**Table of formation energy and mean nearest-neighbour distance for crystals of two elements**

For 16 crystals of two elements, the table gives formation energy and mean nearest-neighbour distance as calculated with AM05 in VASP 6.6.1.

```
crystal	formation energy (eV/atom)	mean nearest-neighbour distance (Å)
Ge3C (P3m1)	0.5598	2.151
SiC (Cm)	0.4114	1.738
SiGe (Pmc2_1)	0.0203	2.384
Zn3P2 (Pn-3m)	0.0124	2.433
W2C (Pbcn)	-0.0700	2.093
Cu2Si (P-62m)	-0.0776	2.456
ThAg2 (P6/mmm)	-0.1779	2.930
RhW (Pmma)	-0.1786	2.682
ThB12 (Fm-3m)	-0.2705	1.823
TiAl (CsCl type)	-0.2779	2.733
TiAu (CsCl type)	-0.3246	2.783
YPb3 (Cu3Au type)	-0.3388	3.402
NbRh (P4/mmm)	-0.4252	2.765
Al2Ni (P-62m)	-0.4422	2.485
MoSi2 (P6_222)	-0.6355	2.546
NaBr (NiAs type)	-1.5319	3.033
```

The formation energy mostly falls as the mean nearest-neighbour distance rises: a larger mean nearest-neighbour distance tends to mean a lower formation energy. Against this tendency, ThAg2 has a larger mean nearest-neighbour distance than Al2Ni (2.930 Å against 2.485 Å) and yet a higher formation energy (-0.1779 eV/atom against -0.4422 eV/atom). For the 3 crystals that contain carbon, the mean formation energy is 0.3004 eV/atom. For the rest it is -0.3575 eV/atom. At 0.5598 eV/atom, the formation energy of Ge3C is the highest in the table. At -1.5319 eV/atom, that of NaBr is the lowest.